# Crystals of space group Pm that contain germanium and their calculated density of states near the Fermi level, mean nearest-neighbour distance, lattice parameter b and lattice parameter c

We computed the density of states near the Fermi level, mean nearest-neighbour distance, lattice parameter b and lattice parameter c of 9 crystals of space group Pm that contain germanium with r2SCAN in VASP. The values are listed below.

| crystal | DOS within 0.2 eV of the Fermi level (states/eV per atom) | mean nearest-neighbour distance (Å) | b (Å) | c (Å) |
|---|---|---|---|---|
| Pd3PtSi2Ge2 | 0.232 | 2.450 | 3.57 | 6.1523 |
| Ni3RuSi2Ge2 | 0.236 | 2.335 | 3.13 | 6.0691 |
| NiPd3Si3Ge | 0.270 | 2.400 | 3.43 | 6.0580 |
| Ni3PtSiGe3 | 0.314 | 2.355 | 3.48 | 5.8989 |
| Ni2PdRuGe4 | 0.326 | 2.403 | 3.27 | 6.2565 |
| Co3PdGe4 | 0.375 | 2.349 | 3.31 | 6.1367 |
| Ta3WSi2Ge2 | 0.409 | 2.591 | 3.00 | 7.7266 |
| Ti3TaSi3Ge | 0.452 | 2.500 | 3.67 | 6.5496 |
| Nb3Ru3Si2GeSn | 0.495 | 2.474 | 3.75 | 7.4966 |

The density of states near the Fermi level is highest for Nb3Ru3Si2GeSn (0.495 states/eV per atom) and lowest for Pd3PtSi2Ge2 (0.232 states/eV per atom). In most cases, a larger lattice parameter c goes together with a higher density of states near the Fermi level. Pd3PtSi2Ge2 is an exception to this trend: its lattice parameter c is larger than that of Ni3PtSiGe3 (6.1523 Å against 5.8989 Å), yet its density of states near the Fermi level is lower (0.232 states/eV per atom against 0.314 states/eV per atom). If the table is split into the 4 crystals that contain nickel and the others, the mean density of states near the Fermi level is 0.286 states/eV per atom for the first group and 0.393 states/eV per atom for the second. The lattice parameter c hardly distinguishes Pd3PtSi2Ge2 (6.1523 Å) from Co3PdGe4 (6.1367 Å), but the density of states near the Fermi level does: 0.232 states/eV per atom against 0.375 states/eV per atom.